For 10 crystals of three elements I calculated the mean nearest-neighbour distance, minimum direct gap and density with PBE+D3(BJ), using GPAW 26.7.0, and collected the results below.

| crystal | mean nearest-neighbour distance (Å) | minimum direct gap (eV) | density (g/cm³) |
|---|---|---|---|
| SiPbP2 (P3m1) | 2.350 | 0.869 | 4.86 |
| Mg2SeS (P3m1) | 2.468 | 2.934 | 2.76 |
| SiPbP2 (R3m) | 2.343 | 0.919 | 4.85 |
| TaBiCl8 (P2) | 2.397 | 2.286 | 3.84 |
| W2TeS3 (P-3m1) | 2.465 | 1.431 | 8.65 |
| AlBiO3 (P4mm) | 1.939 | 2.476 | 7.95 |
| MgCdS2 (R-3m) | 2.624 | 1.609 | 4.50 |
| MoTeSe (P3m1) | 2.607 | 0.727 | 7.70 |
| CdSnS3 (R-3) | 2.535 | 0.747 | 4.95 |
| ZrIN (Pmmn) | 2.409 | 1.244 | 5.40 |

Of all the crystals here, AlBiO3 has the smallest mean nearest-neighbour distance, 1.939 Å, and MgCdS2 the largest, 2.624 Å. There is no clear trend linking minimum direct gap to mean nearest-neighbour distance among these crystals. Mg2SeS and W2TeS3 are close in mean nearest-neighbour distance, 2.468 Å against 2.465 Å. In minimum direct gap they sit well apart, 2.934 eV against 1.431 eV.